The table below lists the volume per atom and density of states near the Fermi level of 8 crystals of two elements, all calculated with r2SCAN+D3(BJ)-ATM in the unnamed code.

\begin{tabular}{lrrr}
\hline
crystal & structure & volume per atom (Å³) & DOS within 0.2 eV of the Fermi level (states/eV per atom) \\
\hline
AlCu7 & Fm-3m & 11.6 & 0.249 \\
LiGa3 & Cu3Au type & 15.7 & 0.294 \\
Al3Pt2 & P-3m1 & 15.8 & 0.163 \\
PdGe & Pnma & 16.0 & 0.244 \\
Ag5Sn & R32 & 18.0 & 0.268 \\
RuSe2 & CdI2 type & 19.4 & 1.205 \\
Ag2Sn & antifluorite & 22.3 & 0.375 \\
GaS & zinc blende & 24.4 & 0.786 \\
\hline
\end{tabular}

As a rough rule, crystals with a higher density of states near the Fermi level here also tend to have a larger volume per atom, though not in every case. AlCu7 and Al3Pt2 go against the trend. The density of states near the Fermi level is higher for AlCu7 (0.249 states/eV per atom versus 0.163 states/eV per atom), but the volume per atom of AlCu7 (11.6 Å³) is smaller than that of Al3Pt2 (15.8 Å³).

We see the same kind of exception with LiGa3 and PdGe. Although the density of states near the Fermi level of LiGa3 is higher (0.294 states/eV per atom against 0.244 states/eV per atom), its volume per atom is smaller: 15.7 Å³ for LiGa3 versus 16.0 Å³ for PdGe. The density of states near the Fermi level ranges from 0.163 states/eV per atom for Al3Pt2 up to 1.205 states/eV per atom for RuSe2.